The table lists the densities of 7 crystals of two elements, which I calculated with optB88-vdW in VASP 6.6.1. The mean atomic mass requires no calculation beyond the formula itself.

| crystal | mean atomic mass (u) | density (g/cm³) |
|---|---|---|
| YHg (CsCl type) | 144.75 | 9.448 |
| TaSe2 (CdI2 type) | 112.96 | 8.352 |
| LiHg (CsCl type) | 103.77 | 9.269 |
| GaAs (wurtzite) | 72.32 | 5.074 |
| CdO (rock salt) | 64.20 | 7.921 |
| AlCl (rock salt) | 31.22 | 1.831 |
| AlN (wurtzite) | 20.49 | 3.223 |

Broadly, the density rises with the mean atomic mass across the table, though not in every case. This does not hold for TaSe2 and LiHg. With 112.96 u against 103.77 u, TaSe2 has the higher mean atomic mass, yet its density is lower: 8.352 g/cm³ against 9.269 g/cm³. Since density is the mean atomic mass divided by the volume per atom, TaSe2 can be less dense than LiHg despite its heavier atoms. Each atom takes up 22.46 Å³, against 18.59 Å³. Of all entries, YHg shows the highest density, at 9.448 g/cm³, while the lowest density belongs to AlCl, at 1.831 g/cm³.